For 12 films that contain zinc, the mean nearest-neighbour distance and surface energy were calculated with Stillinger-Weber using LAMMPS 22 Jul 2025, and the results are given below.

| crystal | crystal structure | film | mean nearest-neighbour distance (Å) | surface energy (J/m²) |
|---|---|---|---|---|
| ZnSe(110) | zinc blende | 18.3 Å | 2.45 | 1.0 |
| ZnCd2SeS2(010) | Imm2 | 18.2 Å | 2.44 | 0.9 |
| ZnCd2Hg2S5(100) | Imm2 | 8.1 Å | 2.47 | 0.9 |
| ZnCdHgS3(010) | Cm | 8.1 Å | 2.41 | 0.9 |
| Zn5Te3Se2(11-20) | R3m | 8.4 Å | 2.54 | 0.8 |
| ZnS(110) | zinc blende | 15.2 Å | 2.34 | 1.2 |
| ZnHgSeS(11-20) | R3m | 16.3 Å | 2.43 | 0.8 |
| Zn2SeS(11-20) | R3m | 7.9 Å | 2.38 | 1.0 |
| ZnHg2Te3(010) | Imm2 | 20.0 Å | 2.70 | 0.4 |
| Zn3Se2S(100) | Cmc2_1 | 5.9 Å | 2.39 | 1.0 |
| ZnCd2S3(100) | I-4m2 | 8.1 Å | 2.43 | 1.0 |
| Zn2TeSe(11-20) | R3m | 8.3 Å | 2.51 | 0.8 |

- Crystals with a higher surface energy tend to have a smaller mean nearest-neighbour distance.
- An exception to this tendency is ZnSe(110): its surface energy is higher than that of ZnCdHgS3(010) (1.0 J/m² against 0.9 J/m²), yet its mean nearest-neighbour distance is larger (2.45 Å against 2.41 Å).
- The largest mean nearest-neighbour distance in the table is found for ZnHg2Te3(010) (2.70 Å), the smallest for ZnS(110) (2.34 Å).